Defect formation energy and outward shift of the neighbours in point defects in crystals that contain arsenic

I calculated the defect formation energy and outward shift of the neighbours of 6 point defects in crystals that contain arsenic with MACE-MPA-0, using MACE, and the table lists the results.

| crystal | crystal structure | defect | defect formation energy (eV) | mean outward shift of neighbours (Å) |
|---|---|---|---|---|
| Mg6SbAs3 | Cm | Mg vacancy (site 6 of 6), cell of 29 atoms | 1.50 | 0.07 |
| GaInAsP | Pmm2 | P-on-As antisite, cell of 32 atoms | -0.08 | -0.07 |
| GaAs | NiAs type | As-on-Ga antisite, cell of 36 atoms | 0.28 | 0.00 |
| B12AsP | R3m | As-on-P antisite, cell of 56 atoms | 0.55 | 0.04 |
| Al5SbAs4 | I-4m2 | As vacancy (site 2 of 2), cell of 29 atoms | 3.54 | -0.37 |
| AlInAsP | R3m | In-on-P antisite, cell of 28 atoms | 2.40 | 0.21 |

Sorting the crystals by defect formation energy brings no clear order into their outward shift of the neighbours. The defects are neutral, and their energies are for atoms exchanged with the pure elements.